Films with (100) faces: calculated surface energy and mean nearest-neighbour distance

The following table summarises the surface energy and mean nearest-neighbour distance of 19 films with (100) faces, each calculated with EAM as implemented in LAMMPS 22 Jul 2025.

| crystal | crystal structure | film | surface energy (J/m²) | mean nearest-neighbour distance (Å) |
|---|---|---|---|---|
| FeNi(100) | P4/nmm | 3.7 Å | 2.01 | 2.4277 |
| Fe2Ni3(100) | C2/m | 10.7 Å | 1.74 | 2.4318 |
| FeCo(100) | Cmmm | 7.1 Å | 2.00 | 2.4337 |
| FeNi4(100) | C2/m | 10.8 Å | 1.95 | 2.4357 |
| Ni4Pd(100) | C2/m | 3.6 Å | 1.90 | 2.4546 |
| CoNiCu(100) | I4mm | 6.2 Å | 2.00 | 2.4687 |
| CoNiPd(100) | I4mm | 6.6 Å | 1.94 | 2.4971 |
| Ta2Ni3(100) | P4/nmm | 4.7 Å | 2.19 | 2.5215 |
| PdPt4(100) | C2/m | 12.0 Å | 2.29 | 2.6698 |
| Au(100) | I4/mmm | 5.1 Å | 1.43 | 2.6783 |
| TiCu(100) | Pnma | 7.8 Å | 1.63 | 2.6851 |
| TiW2(100) | C2/m | 11.8 Å | 2.24 | 2.6991 |
| TiW4(100) | C2/m | 6.5 Å | 3.18 | 2.7094 |
| TiAl(100) | P4/nmm | 7.0 Å | 1.35 | 2.7096 |
| WMo(100) | Cmmm | 10.9 Å | 2.77 | 2.7260 |
| W2Mo(100) | C2/m | 9.5 Å | 2.68 | 2.7331 |
| TiAg(100) | P4/nmm | 7.3 Å | 1.30 | 2.8447 |
| ZrAl3(100) | I4/mmm | 10.0 Å | 1.03 | 2.8987 |
| MgPb(100) | C2/m | 16.4 Å | 0.42 | 3.2528 |

The surface energy ranges from 0.42 J/m² for MgPb(100) to 3.18 J/m² for TiW4(100). The surface energy does not follow the mean nearest-neighbour distance in any obvious way here. If the table is split into the 4 crystals that contain tungsten and the others, the mean surface energy is 2.72 J/m² for the first group and 1.68 J/m² for the second. Although the mean nearest-neighbour distance of TiW4(100) (2.7094 Å) is close to that of TiAl(100) (2.7096 Å), the two differ clearly in surface energy, with 3.18 J/m² and 1.35 J/m².